# Calculated Fermi velocity and volume per atom of crystals that contain phosphorus

Using CP2K 2026.2 and PBE+D3, we calculated the Fermi velocity and volume per atom for 12 crystals that contain phosphorus, and the table shows the results. Unlike the other properties, the mean atomic mass needs no calculation beyond simple arithmetic, since it comes straight from the formula.

<table>
<tr><th>crystal</th><th>structure</th><th>mean Fermi velocity (×10⁵ m/s)</th><th>mean atomic mass (u)</th><th>volume per atom (Å³)</th></tr>
<tr><td>BP</td><td>NiAs type</td><td>10.5</td><td>20.9</td><td>10.1</td></tr>
<tr><td>BP</td><td>rock salt</td><td>10.9</td><td>20.9</td><td>9.8</td></tr>
<tr><td>Ca2P</td><td>R-3m</td><td>2.9</td><td>37.0</td><td>33.9</td></tr>
<tr><td>CuPS2</td><td>Amm2</td><td>5.1</td><td>39.7</td><td>15.7</td></tr>
<tr><td>GaAlP2</td><td>P4/mmm</td><td>5.9</td><td>39.7</td><td>16.5</td></tr>
<tr><td>AlBSbP</td><td>Pmm2</td><td>6.0</td><td>47.6</td><td>19.1</td></tr>
<tr><td>MgCuPBr</td><td>P4/mmm</td><td>4.4</td><td>49.7</td><td>18.8</td></tr>
<tr><td>MgCuPI</td><td>P4/mmm</td><td>4.6</td><td>61.4</td><td>21.0</td></tr>
<tr><td>Ag2PSe</td><td>R-3m</td><td>7.0</td><td>81.4</td><td>18.8</td></tr>
<tr><td>CdSnAsP</td><td>R3m</td><td>3.6</td><td>84.3</td><td>27.7</td></tr>
<tr><td>AlInBiP</td><td>P3m1</td><td>3.6</td><td>95.4</td><td>28.8</td></tr>
<tr><td>Lu2BiP</td><td>R-3m</td><td>5.8</td><td>147.5</td><td>24.6</td></tr>
</table>

BP (rock salt) has the highest Fermi velocity in the table, at 10.9 ×10⁵ m/s, and Ca2P the lowest, at 2.9 ×10⁵ m/s. Look down the table and a trend appears: crystals whose Fermi velocity is higher usually have a volume per atom that is smaller. Compare AlBSbP with CuPS2. AlBSbP has a higher Fermi velocity, 6.0 ×10⁵ m/s against 5.1 ×10⁵ m/s, and still its volume per atom, at 19.1 Å³, is larger than that of CuPS2, at 15.7 Å³.